What follows are 7 crystals of space group Pm-3n with their Young's modulus and minimum optical phonon frequency. Every value comes from our own PBEsol calculations in Quantum ESPRESSO.

| crystal | Young's modulus (GPa) | min. optical phonon at Γ (cm⁻¹) |
|---|---|---|
| V3Ir | 336.47 | 135.97 |
| V3Sb | 229.36 | 110.17 |
| Ta3Sb | 239.76 | 88.65 |
| V3Si | 99.24 | 95.69 |
| V3Pt | 278.69 | 92.89 |
| Nb3Sb | 230.96 | 112.25 |
| Nb3Ir | 282.07 | 108.86 |

The Young's modulus ranges from 99.24 GPa for V3Si up to 336.47 GPa for V3Ir. Do not look for a trend between the Young's modulus and the minimum optical phonon frequency here, because the table does not show one. Look at V3Sb 229.36 GPa, Nb3Sb 230.96 GPa, Ta3Sb 239.76 GPa. One element is swapped for the next one down its group each time, and the Young's modulus increases at every step.